The table gives band gap and effective electron mass of 10 crystals that contain oxygen. These are calculated values, obtained with LAK in VASP 6.6.1. All geometries come from a prior relaxation with r2SCAN.

| crystal | structure | band gap (eV) | electron mass (mₑ) |
|---|---|---|---|
| BaCaSn2O6 | P4/mmm | 2.42 | 0.235 |
| AlIn3O6 | R-3 | 2.68 | 0.248 |
| Mg2Zn2SiGeO8 | Cm | 2.97 | 0.358 |
| NaBiO3 | C2/m | 1.60 | 0.374 |
| Ba2CdO3 | Pnma | 2.63 | 0.399 |
| SiO2 | P4_2/mnm | 6.78 | 0.439 |
| Ba2TiPbO6 | Amm2 | 1.02 | 0.447 |
| HfGeO4 | P321 | 4.40 | 0.563 |
| HfO2 | C2/m | 5.70 | 2.448 |
| YTiAl2O6 | R3 | 0.96 | 4.086 |

YTiAl2O6 has the largest effective electron mass in the table, at 4.086 mₑ. BaCaSn2O6 has the smallest, at 0.235 mₑ. No clear link between the effective electron mass and the band gap appears in these results. SiO2 (0.439 mₑ) and Ba2TiPbO6 (0.447 mₑ) are close in effective electron mass. Their band gap values, 6.78 eV and 1.02 eV, are well apart.